Calculated volume per atom, density of states near the Fermi level and band gap for crystals of space group I4_1/amd

Listed here are 9 crystals of space group I4_1/amd together with their volume per atom, density of states near the Fermi level and band gap. The values were computed with LDA in CP2K.

| crystal | volume per atom (Å³) | DOS within 0.2 eV of the Fermi level (states/eV per atom) | band gap (eV) |
|---|---|---|---|
| Bi | 31.9 | 0.523 | 0.0 |
| In | 25.8 | 0.520 | 0.0 |
| Sb | 28.0 | 0.508 | 0.0 |
| Al | 18.3 | 0.476 | 0.0 |
| Sn | 26.0 | 0.445 | 0.0 |
| Ti2N | 12.0 | 0.400 | 0.0 |
| Si | 14.8 | 0.352 | 0.0 |
| MoB | 10.0 | 0.317 | 0.0 |
| CaSi2 | 19.6 | 0.252 | 0.0 |

As a tendency, the crystals whose volume per atom is larger also show a higher density of states near the Fermi level. One departure from this concerns CaSi2 and Ti2N. Although the volume per atom of CaSi2 is larger, at 19.6 Å³ against 12.0 Å³, its density of states near the Fermi level is lower, at 0.252 states/eV per atom against 0.400 states/eV per atom. Of all entries, Bi has the largest volume per atom (31.9 Å³) and MoB the smallest (10.0 Å³).